Calculations with PET-OMat-S in UPET 0.3.1 were carried out for 14 crystals of three elements, and the resulting formation energy and mean nearest-neighbour distance are collected in the table. No calculation is needed for the mean atomic mass, which is fixed by the formula of each crystal.

| crystal | structure | formation energy (eV/atom) | mean atomic mass (u) | mean nearest-neighbour distance (Å) |
|---|---|---|---|---|
| LaPtGe | I4_1md | -1.095 | 135.5 | 2.75 |
| IrRu3Si4 | Pm | -0.607 | 76.0 | 2.44 |
| LaFeSi | P4/nmm | -0.583 | 74.3 | 2.55 |
| La2In8Ir | P4/mmm | -0.454 | 126.2 | 3.10 |
| HfCo2Si | P4/mmm | -0.453 | 81.1 | 2.49 |
| NaSbTe2 | P4/mmm | -0.360 | 100.0 | 3.11 |
| FeNiB2 | I-4m2 | -0.307 | 34.0 | 1.96 |
| Cr3CN2 | Immm | -0.228 | 32.7 | 2.03 |
| TiCuRu2 | P4/mmm | -0.180 | 78.4 | 2.61 |
| Ga4InSb5 | Cm | -0.128 | 100.3 | 2.71 |
| AlGa2P3 | P-3m1 | -0.114 | 43.2 | 2.56 |
| Mg3Cd3Sb4 | P-42m | -0.055 | 89.7 | 2.92 |
| CoPd3B4 | Pm | -0.052 | 52.7 | 2.00 |
| Co5CuSn2 | Pmm2 | 0.093 | 74.5 | 2.54 |

The largest mean nearest-neighbour distance in the table is found for NaSbTe2 (3.11 Å), and the smallest mean nearest-neighbour distance for FeNiB2 (1.96 Å). A higher mean atomic mass mostly goes together with a larger mean nearest-neighbour distance in this table. Exceptions exist, such as IrRu3Si4 compared with AlGa2P3. The mean atomic mass of IrRu3Si4 (76.0 u) is higher than that of AlGa2P3 (43.2 u), but its mean nearest-neighbour distance (2.44 Å) is smaller than 2.56 Å.